## Crystals that contain zirconium: transverse speed of sound and Poisson's ratio

Calculations with PET-OMAD-S in UPET give the transverse speed of sound and Poisson's ratio of the 17 crystals that contain zirconium listed in the table below.

```
crystal     structure  transverse speed of sound (km/s)  Poisson's ratio
ZrTiGe2         P-6m2                              3.05            0.285
ScZr2B6          R-3m                              6.10            0.140
Zr5Al2C3         R-3m                              3.85            0.225
Zr2TiN3          Immm                              4.39            0.269
Zr4CuAg          C2/m                              2.14            0.353
Zr2Hf2CN3          Cm                              3.80            0.242
Zr2TiTaSi8       Amm2                              3.99            0.227
Zr3CN2          P-3m1                              4.48            0.240
ZrHfSi4           P-1                              3.76            0.212
ZrNbSiGe         Pmm2                              2.51            0.351
Zr2TiNbSi8       Amm2                              4.34            0.220
ZrCu2Sb2        P-3m1                              2.00            0.306
Zr3HfSi4           Pm                              3.62            0.231
Zr4AlInN2       P-6m2                              3.46            0.246
ZrTaV2N4         R-3m                              3.39            0.333
ZrTa6C7          Immm                              3.41            0.274
Zr3TiC4         Pm-3m                              4.79            0.225
```

Of all the crystals in the table, ScZr2B6 has the highest transverse speed of sound, 6.10 km/s, and ZrCu2Sb2 the lowest, 2.00 km/s. As a broad tendency, the crystals with the higher Poisson's ratio are those with the lower transverse speed of sound, but the tendency admits exceptions. Compare Zr3CN2 with ZrHfSi4. The Poisson's ratio is 0.240 for Zr3CN2 and 0.212 for ZrHfSi4, so that of Zr3CN2 is higher. Even so, the transverse speed of sound of Zr3CN2, 4.48 km/s, is higher than that of ZrHfSi4, 3.76 km/s.